### A look at density and volume per atom in crystals of space group Cmcm

For 9 crystals of space group Cmcm, the density and volume per atom listed here come from calculations with SevenNet-l3i5, carried out in SevenNet. Unlike the other columns, the mean atomic mass needs no calculation of this kind, since it comes straight from the formula.

| crystal | mean atomic mass (u) | density (g/cm³) | volume per atom (Å³) |
|---|---|---|---|
| Hf3Co2Si3 | 92 | 10.1 | 15.22 |
| Ti2Pd3 | 83 | 8.7 | 15.82 |
| CeAl2Ni | 63 | 5.7 | 18.55 |
| BaSi | 83 | 4.3 | 31.97 |
| CuAgS | 68 | 5.8 | 19.39 |
| ZnTe | 96 | 6.6 | 24.25 |
| AlMoB | 45 | 6.3 | 11.74 |
| CrB | 31 | 6.2 | 8.38 |
| AlNi | 43 | 5.7 | 12.48 |

The largest volume per atom in the table belongs to BaSi, at 31.97 Å³, while CrB sits at the other end with 8.38 Å³. In most cases, the crystals with the larger volume per atom are also the ones with the higher mean atomic mass. CuAgS and Hf3Co2Si3 go against the tendency: CuAgS has the larger volume per atom of the two (19.39 Å³ against 15.22 Å³), while its mean atomic mass is lower (68 u against 92 u).